Computed maximum gap near the Fermi level and maximum atomic spin moment across point defects in crystals that contain oxygen

For 10 point defects in crystals that contain oxygen, the table gives maximum gap near the Fermi level and maximum atomic spin moment. The values come from HSE06 calculations that I run in VASP. I relaxed the crystal structures beforehand with r2SCAN, a different method from the one behind these values.

| crystal | crystal structure | defect | max. gap near the Fermi level (eV) | max. spin moment of an atom (μB) |
|---|---|---|---|---|
| Mn2O3 | Ia-3 | O vacancy, cell of 39 atoms | 0.55 | 4.260 |
| LuAl3O6 | R3 | Lu vacancy, cell of 39 atoms | 4.81 | 0.630 |
| BiFeO3 | R3c | Cr-doped, cell of 30 atoms | 2.88 | 4.155 |
| Ca3GeO | Pm-3m | Cl-doped, cell of 40 atoms | 0.27 | 0.014 |
| In2O3 | R-3c | 25% Li | 2.30 | 0.441 |
| MgZnO2 | Cm | Zn vacancy (site 1 of 4), cell of 31 atoms | 2.24 | 0.543 |
| MnAl2O4 | spinel | Mn vacancy, cell of 27 atoms | 2.55 | 4.249 |
| BeO | wurtzite | 6.25% P | 4.27 | 0.348 |
| La2MgGeO6 | R-3 | Bi-doped, cell of 70 atoms | 2.51 | 0.243 |
| Ta2O5 | Pmmn | 2.5% As | 1.72 | 0.422 |

- Here the maximum gap near the Fermi level and the maximum atomic spin moment seem unrelated, at least in any way the table makes clear.
- Compare the O vacancy in Mn2O3 and the Mn vacancy in MnAl2O4. Their maximum atomic spin moment is nearly equal, 4.260 μB against 4.249 μB, yet the maximum gap near the Fermi level is 0.55 eV for the one and 2.55 eV for the other.
- Of all the crystals here, the Lu vacancy in LuAl3O6 comes out with the largest maximum gap near the Fermi level (4.81 eV), while Cl-doped Ca3GeO has the smallest (0.27 eV).